Reading a table of crystals of space group Amm2: maximum zone-centre phonon frequency without LO shift, transverse speed of sound and longitudinal speed of sound

The maximum zone-centre phonon frequency without LO shift, transverse speed of sound and longitudinal speed of sound of 7 crystals of space group Amm2 appear in the table that follows. They come from calculations with PET-OMAD-S, carried out in UPET.

```
crystal    max. phonon at Γ, no LO shift (cm⁻¹)  transverse speed of sound (km/s)  longitudinal speed of sound (km/s)
Ca2SnSb                                   195.7                             2.078                               3.795
Ca2AgGe                                   197.8                             2.051                               3.803
RbNbS3                                    405.7                             2.233                               4.218
Si7C                                      635.2                             4.862                               8.447
HfTaNb4N6                                 649.7                             3.900                               6.864
MoPN3                                    1035.0                             3.842                               8.196
V3B2C                                    1119.0                             4.982                               8.843
```

At one end of the range of transverse speeds of sound stands V3B2C, with 4.982 km/s. At the other end is Ca2AgGe, with 2.051 km/s. Crystals with a higher longitudinal speed of sound tend, on the whole, to have a higher transverse speed of sound as well. This does not hold for every pair. Although the longitudinal speed of sound of Ca2AgGe (3.803 km/s) is higher than that of Ca2SnSb (3.795 km/s), the transverse speed of sound of Ca2AgGe is lower: 2.051 km/s against 2.078 km/s.